Results for crystals of three elements: Young's modulus and longitudinal speed of sound

Below you will find Young's modulus and longitudinal speed of sound of 9 crystals of three elements. The numbers come from SevenNet-l3i5 calculations run in SevenNet 0.13.0.

| crystal | structure | Young's modulus (GPa) | longitudinal speed of sound (km/s) |
|---|---|---|---|
| GaTlSb2 | P-4m2 | 28.81 | 2.837 |
| NbVW2 | C2/m | 155.06 | 4.942 |
| ZrW3C4 | R-3m | 172.03 | 5.464 |
| Ti3NbCo8 | R3m | 169.58 | 5.818 |
| MgGeAs2 | Pna2_1 | 46.32 | 4.413 |
| B6PN5 | Cm | 486.73 | 12.884 |
| Zn3CuO4 | Cm | 69.39 | 5.305 |
| MgZnO2 | Pmc2_1 | 112.23 | 6.554 |
| VGaGe | Fdd2 | 148.76 | 5.580 |

Sorting by longitudinal speed of sound mostly sorts by Young's modulus as well: crystals with a higher longitudinal speed of sound generally show a higher Young's modulus. Compare MgZnO2 with ZrW3C4: MgZnO2 has the higher longitudinal speed of sound, 6.554 km/s against 5.464 km/s, and still its Young's modulus is lower, 112.23 GPa against 172.03 GPa.